Log entry: elastic constant C33, Young's modulus, transverse speed of sound and elastic constant C12 of crystals of space group P4/mmm

The numbers in this table are calculated, not measured: elastic constant C33, Young's modulus, transverse speed of sound and elastic constant C12 for 13 crystals of space group P4/mmm, from PET-OMat-S runs in UPET 0.3.1.

| crystal | C33 (GPa) | Young's modulus (GPa) | transverse speed of sound (km/s) | C12 (GPa) |
|---|---|---|---|---|
| TiNiSi2 | 214 | 138.02 | 3.1 | 138.65 |
| Al9Ni2Pt | 195 | 89.70 | 2.5 | 79.88 |
| Ti2CuMo | 206 | 101.87 | 2.3 | 128.25 |
| Sc3GaN4 | 335 | 327.64 | 5.3 | 57.16 |
| CdSnO2 | 166 | 97.49 | 2.2 | 88.90 |
| Ti2GaMo | 191 | 151.64 | 2.9 | 113.14 |
| AlCo2Ir | 249 | 259.24 | 3.0 | 74.61 |
| Al4CuPd | 164 | 117.29 | 3.2 | 30.65 |
| Ti3Rh2Mo | 320 | 142.69 | 2.5 | 181.04 |
| MnCoPt6 | 267 | 199.65 | 2.0 | 171.01 |
| La2AlGaO6 | 309 | 274.48 | 4.0 | 119.30 |
| TiNbAl6 | 230 | 206.50 | 4.7 | 82.82 |
| Zn4Ni5Si | 170 | 150.83 | 2.6 | 102.73 |

Roughly speaking, Young's modulus follows elastic constant C33: a higher elastic constant C33 mostly goes with a higher Young's modulus. Ti3Rh2Mo and TiNbAl6 don't fit this. The elastic constant C33 of Ti3Rh2Mo is higher (320 GPa vs. 230 GPa), but its Young's modulus of 142.69 GPa is lower than the 206.50 GPa of TiNbAl6. The Young's modulus of Sc3GaN4 is highest in the table at 327.64 GPa, while that of Al9Ni2Pt is lowest at 89.70 GPa. The 3 crystals that contain gallium have a mean Young's modulus of 251.25 GPa. For the others the mean is 150.33 GPa.